### Crystals that contain indium: densities of states near the Fermi level

Calculations with PBEsol, run in GPAW 26.7.0, supplied the densities of states near the Fermi level of the 12 crystals that contain indium collected in the table below. The mean atomic mass shown alongside follows from the formula alone and is not a calculated result.

```
crystal	structure	mean atomic mass (u)	DOS within 0.2 eV of the Fermi level (states/eV per atom)
CeZn2In3Rh	P-4m2	102.6	1.147
Zn2GaInNi4	Pmmm	68.8	0.546
InNiCu	P3m1	79.0	0.471
AlIn4Sb4P	P4mm	100.4	0.449
InAuSn	Cm	143.5	0.417
AlInPd	half-Heusler	82.7	0.374
In2CuSn	Pm	103.0	0.362
InSn2N	P6_3/mmc	91.6	0.362
InNi2AgBi	P3m1	109.8	0.360
GaInS2	P4/mmm	62.2	0.354
NbInS2	P-6m2	68.0	0.307
AlIn2Sb2N	P3m1	85.7	0.215
```

At one end of the range stands CeZn2In3Rh, whose density of states near the Fermi level of 1.147 states/eV per atom is the highest here. At the other end is AlIn2Sb2N, with 0.215 states/eV per atom. Comparing the mean atomic mass with the density of states near the Fermi level reveals no obvious pattern among these crystals. CeZn2In3Rh and In2CuSn are almost identical in mean atomic mass, at 102.6 u and 103.0 u, yet their density of states near the Fermi level differs clearly: 1.147 states/eV per atom against 0.362 states/eV per atom.